We take 14 crystals that contain titanium and compare their elastic constant C11 and bulk modulus, calculated with PBEsol using the unnamed plane-wave code.

```
crystal,structure,C11 (GPa),bulk modulus (GPa)
TiNbMo2N4,P3m1,576.04,340.0
Ti3Mo5,Im-3m,293.59,209.7
TiAlWMo,P4mm,312.37,191.5
HfTi2CN2,P3m1,519.09,275.8
ZrTi2VN4,P4/mmm,528.27,282.1
TiTaCu2,Heusler,187.69,175.9
Ti3TaC4,Pm-3m,616.78,290.2
TiTaSi2,P4/mmm,215.41,147.2
TiTa2VC4,P4/mmm,717.73,319.2
TiTaAl5W,P4/mmm,190.60,141.0
TiP,rock salt,361.89,148.2
Ti2TaBi,P4/mmm,213.27,132.6
Ti2Al5Ru,P4/mmm,180.67,128.2
TiMo3N4,P-6m2,612.44,353.7
```

Crystals with a higher bulk modulus tend to have a higher elastic constant C11 as well, though not in every case. Compare TiNbMo2N4 and Ti3TaC4. The bulk modulus of TiNbMo2N4 is higher (340.0 GPa against 290.2 GPa), but its elastic constant C11 is lower (576.04 GPa against 616.78 GPa). The highest elastic constant C11 belongs to TiTa2VC4, at 717.73 GPa, and the lowest elastic constant C11 to Ti2Al5Ru, at 180.67 GPa.